## Calculated band gap, density of states near the Fermi level and volume per atom of crystals of space group R3

For 7 crystals of space group R3, the band gap, density of states near the Fermi level and volume per atom were calculated with PW91. The calculations were run in SIESTA, and the results are collected in the table.

| crystal | band gap (eV) | DOS within 0.2 eV of the Fermi level (states/eV per atom) | volume per atom (Å³) |
|---|---|---|---|
| Ta3Nb3AlPt | 0.0 | 1.333 | 17.53 |
| Nb3AlPtMo3 | 0.0 | 1.227 | 16.53 |
| Nb3AlPtW3 | 0.0 | 1.216 | 16.68 |
| In4Ni3Pt | 0.0 | 0.440 | 16.71 |
| TiAlBi2O6 | 0.0 | 0.356 | 12.04 |
| Ga4Ni3Pt | 0.0 | 0.329 | 13.55 |
| Al4Ni3Pt | 0.0 | 0.270 | 13.07 |

A tendency can be seen for the density of states near the Fermi level to be higher in crystals whose volume per atom is larger. An exception is found for In4Ni3Pt and Nb3AlPtMo3: the volume per atom of In4Ni3Pt is larger (16.71 Å³ against 16.53 Å³), yet its density of states near the Fermi level is lower (0.440 states/eV per atom against 1.227 states/eV per atom). Band gaps from PW91 are, as a rule, smaller than those obtained in measurements.